# Table of change in volume per atom and distance to the site's neighbours for point defects in crystals that contain nitrogen

Calculated values of change in volume per atom and distance to the site's neighbours are given below for 8 point defects in crystals that contain nitrogen. All were obtained with PET-MAD-S 1.6+D3(BJ) in UPET 0.3.1.

| crystal | crystal structure | defect | change in volume (%) | mean distance to neighbours (Å) |
|---|---|---|---|---|
| Al2In2AsN3 | Pm | 16.7% O | 1.5 | 1.8213 |
| SiGe5N8 | Pm | 6.25% O | 0.1 | 1.8833 |
| Ga3AlN4 | Cm | 16.7% Zn | 0.6 | 1.9828 |
| Al2InN3 | Cmc2_1 | Zn-doped, cell of 24 atoms | 1.4 | 2.0103 |
| Al2Ga3InN6 | Pm | Sc-doped, cell of 24 atoms | 2.8 | 2.0601 |
| HfIN | R-3m | Zr-doped, cell of 24 atoms | 0.3 | 2.1792 |
| Ge3N4 | P6_3/m | 12.5% S | 9.0 | 2.2558 |
| Y2ScInN4 | R3m | 6.25% O | 0.0 | 2.4030 |

The distance to the site's neighbours and the change in volume per atom do not appear to be related in any clear way here.